The table below lists the maximum atomic spin moment and density of states near the Fermi level of 6 point defects in crystals that contain titanium, all of which I calculated with r2SCAN+rVV10 in VASP.

\begin{tabular}{lrrrr}
\hline
crystal & crystal structure & defect & max. spin moment of an atom (μB) & DOS within 0.4 eV of the Fermi level (states/eV per atom) \\
\hline
TiTa2Co9 & P3m1 & 11.1\% Ru & 1.9 & 1.2 \\
Ba2TiRuO6 & P4/mmm & 16.7\% H & 0.8 & 0.2 \\
TiAu2 & I4/mmm & 20\% Ta & 0.6 & 0.5 \\
TiMnSe3 & Cm & Ti vacancy, cell of 29 atoms & 4.1 & 0.4 \\
TiSe2 & CdI2 type & Mo-doped, cell of 27 atoms & 1.7 & 0.3 \\
TiMoTe2S2 & P-6m2 & W-doped, cell of 24 atoms & 0.1 & 0.6 \\
\hline
\end{tabular}

In this table the maximum atomic spin moment and the density of states near the Fermi level show no clear relation.